### Computed surface energy, density of states near the Fermi level and work function, films that contain germanium

Calculations with PBE in GPAW gave the surface energy, density of states near the Fermi level and work function shown below for 9 films that contain germanium.

| crystal | crystal structure | film | surface energy (J/m²) | DOS within 0.2 eV of the Fermi level (states/eV per atom) | work function (eV) |
|---|---|---|---|---|---|
| Ta3Si4Ge2(001) | C2 | 6.7 Å | 1.99 | 0.806 | 4.2 |
| TiNbGe2(010) | Cmmm | 7.2 Å | 1.10 | 0.771 | 3.9 |
| TiSiGe(010) | Imm2 | 5.2 Å | 1.57 | 0.770 | 4.2 |
| CoNiSiGe(010) | P2_1/m | 4.9 Å | 1.71 | 0.618 | 4.7 |
| ZnRhIrGe(110) | F-43m | 6.5 Å | 1.16 | 0.552 | 4.9 |
| WGe2(100) | I4/mmm | 5.0 Å | 1.62 | 0.507 | 4.7 |
| W2MoSi4Ge2(010) | Imm2 | 14.7 Å | 2.18 | 0.489 | 4.8 |
| Ni2SiGe(010) | Pmn2_1 | 16.2 Å | 1.64 | 0.446 | 4.7 |
| SnGeSiC(11-20) | P3m1 | 5.6 Å | 0.91 | 0.353 | 4.9 |

Of all entries, Ta3Si4Ge2(001) has the highest density of states near the Fermi level (0.806 states/eV per atom). The lowest belongs to SnGeSiC(11-20) (0.353 states/eV per atom). As a rule, the work function is smaller for the crystals whose density of states near the Fermi level is higher. One exception is ZnRhIrGe(110) against Ni2SiGe(010): ZnRhIrGe(110) has the higher density of states near the Fermi level (0.552 states/eV per atom against 0.446 states/eV per atom), yet its work function is larger (4.9 eV against 4.7 eV).